This table gives calculated values of band gaps for 6 crystals of space group P2_1 that contain oxygen. The calculations were done with PBE in CP2K. These calculations start from crystal structures that had been relaxed with another method, namely PBEsol. The mean atomic mass is included for comparison. It follows from the formula rather than from the calculations.

| crystal | mean atomic mass (u) | band gap (eV) |
|---|---|---|
| Cd3S3O10 | 37 | 3.6 |
| TiSiO4 | 23 | 4.1 |
| TiGeO4 | 31 | 3.9 |
| ScTaO4 | 48 | 3.2 |
| Cd3Se3O10 | 46 | 3.2 |
| Cd3Te3O10 | 55 | 2.2 |

Broadly speaking, where the band gap is larger, the mean atomic mass is lower.